What follows is a table of 6 crystals with the Heusler structure with their Fermi velocity, density of states near the Fermi level and lattice parameter a, each value calculated with PBE+D3(BJ) in GPAW 26.7.0.

```
crystal  mean Fermi velocity (×10⁵ m/s)  DOS within 0.2 eV of the Fermi level (states/eV per atom)  a (Å)
Cd2AgAu                          14.618                                                        0.2  6.649
Zn2AgAu                          14.321                                                        0.2  6.262
Mg2AgAu                          12.677                                                        0.3  6.505
LuTlCu2                           7.989                                                        0.3  6.516
LuInCu2                           7.237                                                        0.3  6.465
LiLuCu2                           5.432                                                        0.7  6.366
```

The Fermi velocity ranges from 5.432 ×10⁵ m/s for LiLuCu2 up to 14.618 ×10⁵ m/s for Cd2AgAu. The Fermi velocity tends to move opposite to the density of states near the Fermi level, in the sense that crystals whose density of states near the Fermi level is higher mostly have a lower Fermi velocity.